## Table of density of states near the Fermi level and work function for films with (101) faces

Below are 6 films with (101) faces. For each, the table gives density of states near the Fermi level and work function as calculated with r2SCAN+SOC in the unnamed plane-wave code. Geometries were not relaxed here. They were taken from a relaxation with PBEsol.

\begin{tabular}{lrrrr}
\hline
crystal & crystal structure & film & DOS within 0.2 eV of the Fermi level (states/eV per atom) & work function (eV) \\
\hline
RbIn2Au4(101) & I4/mcm & 15.1 Å & 0.33 & 3.5 \\
CoNiMo2(101) & – & 8 Å, Ni at the surface & 0.77 & 4.9 \\
CoIrMo2(101) & – & 8 Å, Ir at the surface & 0.95 & 5.3 \\
CoRhMo2(101) & – & 8 Å, Rh at the surface & 1.00 & 5.2 \\
Th8Sc2Al5(101) & – & 11 Å, Sc at the surface & 1.08 & 3.4 \\
CoMo(101) & – & 8 Å, Co at the surface & 1.16 & 5.0 \\
\hline
\end{tabular}

For density of states near the Fermi level, the top value is 1.16 states/eV per atom, for CoMo(101). The bottom value is 0.33 states/eV per atom, for RbIn2Au4(101). In this table, density of states near the Fermi level and work function show no clear relation.